# Crystals of two elements: electronic permittivities

This table lists the electronic permittivities of 9 crystals of two elements, as calculated with PBE+D3(BJ) in Quantum ESPRESSO 7.5. Before these calculations, all structures were relaxed with PBE. No calculation is involved in the mean atomic mass, which is taken from the formula.

| crystal | structure | electronic relative permittivity | mean atomic mass (u) |
|---|---|---|---|
| MgTe | wurtzite | 5.540 | 76 |
| CsH | CsCl type | 3.557 | 67 |
| NaBr | rock salt | 2.841 | 51 |
| GaN | wurtzite | 5.973 | 42 |
| NaCl | rock salt | 2.491 | 29 |
| SiC | P6_3mc | 7.104 | 20 |
| SiC | zinc blende | 6.983 | 20 |
| SiO2 | I4_1/amd | 3.264 | 20 |
| SiO2 | P3_221 | 2.424 | 20 |

Of all entries, SiC (P6_3mc) has the highest electronic permittivity, at 7.104, and SiO2 (P3_221) the lowest, at 2.424. Across the table, knowing the mean atomic mass of a crystal says little about its electronic permittivity.